Reflectance at 589 nm, formation energy and mean nearest-neighbour distance of crystals that contain barium

This entry holds the reflectance at 589 nm, formation energy and mean nearest-neighbour distance of 15 crystals that contain barium, as calculated with r2SCAN in VASP.

| crystal | structure | reflectance at 589 nm (%) | formation energy (eV/atom) | mean nearest-neighbour distance (Å) |
|---|---|---|---|---|
| BaHfAs2O8 | P-3m1 | 8.1 | -2.447 | 1.81 |
| BaSrAs2O6 | Cm | 18.0 | -2.163 | 1.93 |
| BaHfSb2O8 | P-3m1 | 9.5 | -2.288 | 1.96 |
| BaTi2PbO6 | P4mm | 20.9 | -2.997 | 2.04 |
| BaW2O6 | P-31m | 5.2 | -2.426 | 2.06 |
| BaTa2Bi2O9 | I4/mmm | 18.0 | -2.589 | 2.12 |
| Ba2BiSbO6 | R-3 | 16.0 | -2.294 | 2.19 |
| BaMoO3 | cubic perovskite | 80.9 | -2.663 | 2.19 |
| Ba2TaAsO6 | Fm-3m | 19.1 | -2.719 | 2.20 |
| Ba2HfNbO6 | P4/mmm | 8.1 | -3.442 | 2.23 |
| BaPdPb2O4 | I4/mmm | 29.7 | -1.302 | 2.27 |
| Ba2PdPbO4 | I4/mmm | 37.8 | -1.917 | 2.29 |
| Ba3P2S8 | P-3m1 | 17.0 | -1.508 | 2.29 |
| Ba3PdO4 | I4/mmm | 17.6 | -2.305 | 2.31 |
| Ba3PbO4 | Amm2 | 16.4 | -2.455 | 2.52 |

Knowing the mean nearest-neighbour distance of a crystal here says little about its reflectance at 589 nm. BaMoO3 and Ba2TaAsO6 are almost equal in mean nearest-neighbour distance, at 2.19 Å and 2.20 Å, but clearly apart in reflectance at 589 nm, at 80.9 % and 19.1 %. Averaged over the 3 crystals that contain hafnium, the reflectance at 589 nm is 8.6 %. For the rest it is 24.7 %. The highest reflectance at 589 nm in the table belongs to BaMoO3 (80.9 %), the lowest to BaW2O6 (5.2 %).